Debye temperature, Poisson's ratio, effective electron mass and elastic constant C11 across a set of crystals that contain zinc

Here are 10 crystals that contain zinc with their Debye temperature, Poisson's ratio, effective electron mass and elastic constant C11. Every value comes from a PBEsol+D3 calculation in SIESTA.

| crystal | structure | elastic Debye temperature (K) | Poisson's ratio | electron mass (mₑ) | C11 (GPa) |
|---|---|---|---|---|---|
| ZnCdTe2 | P3m1 | 178.4 | 0.3573 | 0.076 | 72 |
| ZnCdSe2 | P3m1 | 198.7 | 0.3790 | 0.078 | 83 |
| MgZnSe2 | P3m1 | 217.2 | 0.3907 | 0.134 | 84 |
| Zn4TeSe3 | P-43m | 235.2 | 0.3532 | 0.100 | 87 |
| Zn3Te2S | I-4m2 | 241.3 | 0.3516 | 0.118 | 109 |
| CdZnS2 | P3m1 | 269.8 | 0.3627 | 0.149 | 106 |
| Zn4TeS3 | P3m1 | 281.9 | 0.3488 | 0.152 | 114 |
| ZnS | zinc blende | 378.6 | 0.3267 | 0.169 | 131 |
| LiZnAs | half-Heusler | 386.0 | 0.2142 | 0.062 | 109 |
| ZnIn2SnO6 | R3 | 430.1 | 0.3315 | 0.156 | 283 |

Sort by Debye temperature and the elastic constant C11 mostly climbs along, though a few crystals step out of line. Compare LiZnAs and Zn4TeS3. The Debye temperature of LiZnAs is higher (386.0 K against 281.9 K), but its elastic constant C11 is lower (109 GPa against 114 GPa). Looking at elastic constant C11, the range runs from 72 GPa for ZnCdTe2 up to 283 GPa for ZnIn2SnO6.